Calculated density and volume per atom of crystals that contain mercury

Using AM05+U in VASP 6.6.1, density and volume per atom were calculated for 6 crystals that contain mercury, and the table gives the results. The mean atomic mass needs no calculation of the crystal, since the formula fixes it.

```
crystal                    mean atomic mass (u)  density (g/cm³)  volume per atom (Å³)
MgHgF3 (cubic perovskite)                  56.4              7.2                12.918
Hg5Te3Se2 (I-4m2)                         154.4              7.8                32.731
Zn3HgSe2S2 (P3m1)                          77.3              5.8                22.115
BeHgF3 (cubic perovskite)                  53.3              8.3                10.665
NiHgF3 (cubic perovskite)                  63.3              8.2                12.805
Zn2Hg2SeS3 (P3m1)                          88.4              6.4                22.835
```

With 32.731 Å³, Hg5Te3Se2 has the largest volume per atom in the table, while BeHgF3 has the smallest, 10.665 Å³. A tendency is clear: where the volume per atom is larger, the mean atomic mass is mostly higher too. MgHgF3 runs against this: its volume per atom is larger than that of NiHgF3 (12.918 Å³ against 12.805 Å³), yet its mean atomic mass, 56.4 u, is lower than the 63.3 u of NiHgF3. For the 3 crystals that contain selenium, the mean volume per atom comes to 25.894 Å³. The other crystals give a mean of 12.129 Å³.